Tabulated electron affinity and band gap for films that contain gallium

The electron affinity and band gap of 11 films that contain gallium were calculated with PBEsol by means of GPAW 26.7.0. The values are reported in the table below. Prior to these calculations, the structures had been relaxed with LDA.

```
crystal         crystal structure    film  electron affinity (eV)  band gap (eV)
LiGaO2(11-20)                R-3m   8.7 Å                   3.155           2.76
Ga3AlAs4(010)                  Cm   4.0 Å                   3.633           1.86
GaInAsN(11-20)                R3m   3.6 Å                   3.585           1.56
Ga2SbP(11-20)                 R3m   4.0 Å                   3.537           1.56
Al2GaP3(11-20)               P3m1   7.7 Å                   4.300           1.26
GaInSb2(11-20)                R3m   4.4 Å                   3.590           1.12
GaAlP2(11-20)                P3m1   5.7 Å                   4.625           1.11
GaCuO2(10-10)            P6_3/mmc  12.7 Å                   4.147           0.83
Ga2AsP(11-20)                 R3m   9.7 Å                   4.393           0.72
GaInN2(11-20)                P3m1   5.0 Å                   4.638           0.63
GaTlSe2(100)               I4/mcm  15.6 Å                   4.880           0.42
```

- Of all entries, the band gap of LiGaO2(11-20) is the largest, with 2.76 eV. The band gap of GaTlSe2(100) is the smallest, with 0.42 eV.
- The electron affinity and the band gap are broadly related in the opposite sense, a larger electron affinity usually going with a smaller band gap.
- The tendency does not hold for Ga3AlAs4(010) and GaInAsN(11-20). Here Ga3AlAs4(010) has the larger electron affinity (3.633 eV, against 3.585 eV for GaInAsN(11-20)), but its band gap, 1.86 eV, is larger than the 1.56 eV found for GaInAsN(11-20).